For 6 crystals of three elements we have calculated the mean nearest-neighbour distance and Young's modulus with r2SCAN, using VASP 6.6.1, and the results are collected in the following table.

| crystal | structure | mean nearest-neighbour distance (Å) | Young's modulus (GPa) |
|---|---|---|---|
| Pb4Te3Se | Pm-3m | 3.23 | 67.8 |
| PdSnS | Pca2_1 | 2.50 | 130.8 |
| SnPb3S4 | Cmmm | 2.95 | 82.4 |
| ThRu3B2 | P6/mmm | 2.36 | 284.9 |
| Sc4InN5 | I4/m | 2.22 | 352.9 |
| PbTiO3 | P4mm | 1.99 | 105.1 |

The mean nearest-neighbour distance spans a range from 1.99 Å for PbTiO3 up to 3.23 Å for Pb4Te3Se. As a broad tendency, the crystals with the higher Young's modulus are those with the smaller mean nearest-neighbour distance, but the tendency admits exceptions. The tendency does not hold for ThRu3B2 and PbTiO3. Here the crystal with the higher Young's modulus, ThRu3B2 (284.9 GPa against 105.1 GPa), has the larger mean nearest-neighbour distance: 2.36 Å against 1.99 Å.